Lattice parameter b and mean nearest-neighbour distance of crystals of space group Ibam

The lattice parameter b and mean nearest-neighbour distance of 8 crystals of space group Ibam were calculated with PET-OMAD-S in UPET 0.3.1 and are listed below. The mean atomic mass is not a calculated result. It follows from the formula.

```
crystal,b (Å),mean atomic mass (u),mean nearest-neighbour distance (Å)
K2PbAs2,13.3710,87.0,2.97
K2GeAs2,13.2782,60.1,2.82
K2TiAs2,13.3029,55.2,2.81
K2NaGaP2,14.4051,38.8,2.77
Li3AuS2,11.1673,47.0,2.39
LiAg3O2,9.8031,60.4,2.05
Mg7GeN6,10.3840,23.3,2.01
ZnSiO3,10.8429,28.3,1.69
```

K2PbAs2 has the largest mean nearest-neighbour distance in the table, 2.97 Å, and ZnSiO3 the smallest, 1.69 Å. Crystals with a larger lattice parameter b mostly have a larger mean nearest-neighbour distance as well. K2NaGaP2 and K2GeAs2 go against this. K2NaGaP2 has the larger lattice parameter b (14.4051 Å against 13.2782 Å), yet its mean nearest-neighbour distance is smaller: 2.77 Å against 2.82 Å.